Maximum atomic spin moment and gap between filled and empty levels for a set of point defects in crystals that contain sodium

For 6 point defects in crystals that contain sodium, the table gives maximum atomic spin moment and gap between filled and empty levels. The values come from HSEsol calculations that I run in VASP 6.6.1. These values use structures that I first relax with PBE.

```
crystal  crystal structure                                                                defect  max. spin moment of an atom (μB)  gap between filled and empty levels (eV)
Na3ICl2              P-3m1  Te-doped, +2.4% biaxial strain in the (0001) plane, cell of 24 atoms                               0.5                                       0.0
Na5ReO6               C2/m                                                                20% Mg                               0.8                                       1.3
NaScCl4               Pbcn                                            Se-doped, cell of 24 atoms                               0.5                                       1.9
Na2SeO4               Fddd                                     Na interstitial, cell of 29 atoms                               0.3                                       2.0
NaYF4                 R-3m                                            Ti-doped, cell of 24 atoms                               0.9                                       2.5
NaH2N                 Fddd                                             C-doped, cell of 32 atoms                               0.4                                       3.0
```

In this table, the gap between filled and empty levels does not follow the maximum atomic spin moment in any clear way. Te-doped Na3ICl2 has the smallest gap between filled and empty levels, 0.0 eV, and C-doped NaH2N the largest, 3.0 eV.